## Data on Young's modulus, Poisson's ratio and density of states near the Fermi level for crystals with the rock-salt structure

Values of Young's modulus, Poisson's ratio and density of states near the Fermi level are given for 11 crystals with the rock-salt structure. All were calculated with r2SCAN+rVV10 in VASP.

```
crystal	Young's modulus (GPa)	Poisson's ratio	DOS within 0.2 eV of the Fermi level (states/eV per atom)
ZrC	420	0.20	0.1
ZrN	398	0.25	0.3
NbC	510	0.23	0.4
YBi	93	0.24	0.1
SnSb	80	0.28	0.4
TiAs	185	0.26	0.8
YSb	101	0.24	0.1
TiC	471	0.21	0.1
TiN	498	0.22	0.4
InAu	31	0.44	0.3
HfN	430	0.26	0.3
```

A higher Young's modulus mostly goes with a lower Poisson's ratio in this set. The tendency does not hold in every case. Compare NbC and ZrC: the former has the higher Young's modulus (510 GPa against 420 GPa), but its Poisson's ratio is higher (0.23 against 0.20). In TiN 0.22, ZrN 0.25, HfN 0.26, only one element changes, and the Poisson's ratio increases with each step down its group.